# Calculated maximum atomic spin moment, band gap and volume per atom for crystals of space group Fm-3m

Calculations with PBE, performed in Quantum ESPRESSO, provide the maximum atomic spin moment, band gap and volume per atom of the 12 crystals of space group Fm-3m tabulated below.

| crystal | max. spin moment of an atom (μB) | band gap (eV) | volume per atom (Å³) |
|---|---|---|---|
| Sr2MnFeO6 | 2.904 | 0.0 | 11.48 |
| Fe8CN | 2.771 | 0.0 | 10.92 |
| CoPb2TeO6 | 2.475 | 0.0 | 13.26 |
| K3MoI6 | 2.255 | 1.4 | 46.42 |
| FeMo3 | 2.213 | 0.0 | 14.83 |
| ZrVF6 | 2.158 | 1.1 | 17.14 |
| K3MoBr6 | 2.119 | 1.6 | 37.15 |
| K2ReI6 | 2.068 | 0.8 | 42.38 |
| K3MoF6 | 1.682 | 1.5 | 18.99 |
| CsIn2MoF6 | 1.628 | 0.0 | 22.64 |
| Ba2MgIrO6 | 1.072 | 0.0 | 13.62 |
| Cs2NiAuF6 | 1.051 | 0.0 | 17.01 |

The volume per atom and the band gap show a broad tendency to go together. Crystals with a larger volume per atom mostly also have a larger band gap. Against this tendency, K2ReI6 has a larger volume per atom than K3MoF6 (42.38 Å³ and 18.99 Å³) but a smaller band gap (0.8 eV and 1.5 eV).

With a volume per atom of 17.14 Å³, ZrVF6 is nearly matched by Cs2NiAuF6 (17.01 Å³) in this respect, yet the band gap differs markedly, being 1.1 eV for ZrVF6 and 0.0 eV for Cs2NiAuF6. Taken as a group, the 4 crystals that contain potassium have a mean volume per atom of 36.23 Å³, against 15.11 Å³ for the rest of the table. The crystals K3MoI6 and Fe8CN mark the two ends of the range in volume per atom, with 46.42 Å³ and 10.92 Å³, respectively. As is usual for PBE, the calculated band gaps are expected to be smaller than measured ones.